**Density and volume per atom of crystals of space group P2_1/c that contain sulfur from calculation**

The density and volume per atom shown in the table for 8 crystals of space group P2_1/c that contain sulfur are not measured but computed, using PET-MAD-S 1.6+D3(BJ) as implemented in UPET. The column for mean atomic mass stands apart from the rest, because it is determined by the formula rather than obtained from the calculations.

<table>
<tr><th>crystal</th><th>density (g/cm³)</th><th>volume per atom (Å³)</th><th>mean atomic mass (u)</th></tr>
<tr><td>H4CSN2</td><td>1.386</td><td>11.40</td><td>9.51</td></tr>
<tr><td>H10C14SNO</td><td>1.488</td><td>9.93</td><td>8.90</td></tr>
<tr><td>H2C3S2</td><td>1.830</td><td>13.24</td><td>14.60</td></tr>
<tr><td>P2S3</td><td>2.327</td><td>22.57</td><td>31.63</td></tr>
<tr><td>RbBS3</td><td>2.819</td><td>22.67</td><td>38.49</td></tr>
<tr><td>As2S3</td><td>3.450</td><td>23.68</td><td>49.20</td></tr>
<tr><td>ZrS2</td><td>4.193</td><td>20.51</td><td>51.78</td></tr>
<tr><td>PdPtSe2S2</td><td>6.935</td><td>20.89</td><td>87.26</td></tr>
</table>

The table suggests that the density follows the mean atomic mass in the same direction, so that a higher mean atomic mass generally goes along with a higher density. Compare H4CSN2 with H10C14SNO: H4CSN2 has the higher mean atomic mass, 9.51 u against 8.90 u, while its density of 1.386 g/cm³ is lower than the 1.488 g/cm³ of H10C14SNO. Density is the mean atomic mass divided by the volume per atom, and this explains why H4CSN2 is less dense than H10C14SNO despite its heavier atoms. Those atoms take up more room, 11.40 Å³ as opposed to 9.93 Å³, and the larger volume outweighs the higher mass.